This report covers 6 sheets that contain lead. Their electron affinity, minimum direct gap and ionisation energy were obtained from HSE06@PBE calculations carried out with GPAW. Before these calculations, the structures had already been relaxed with rev-vdW-DF2.

| crystal | form | electron affinity (eV) | minimum direct gap (eV) | ionisation energy (eV) |
|---|---|---|---|---|
| PbIF | 2 layers | 4.11 | 2.816 | 6.93 |
| PbBr2 | 4 layers | 4.05 | 3.441 | 7.41 |
| PbCl2 | turned 180°, Cl over Cl | 4.05 | 4.414 | 8.03 |
| PbI2 | 2 layers | 3.59 | 3.167 | 6.66 |
| PbSe | 4 layers | 3.40 | 1.359 | 4.75 |
| PbC2O4 | single layer | 2.36 | 4.596 | 6.96 |

In the minimum direct gap column the two ends are PbC2O4 and PbSe: PbC2O4 has the largest minimum direct gap with 4.596 eV, and PbSe the smallest minimum direct gap with 1.359 eV. If you compare two crystals from the table, the one with the larger minimum direct gap usually also has the higher ionisation energy. The tendency does not hold for PbI2 and PbIF. The minimum direct gap of PbI2 is larger, 3.167 eV compared with 2.816 eV, but its ionisation energy, 6.66 eV, is lower than that of PbIF, 6.93 eV.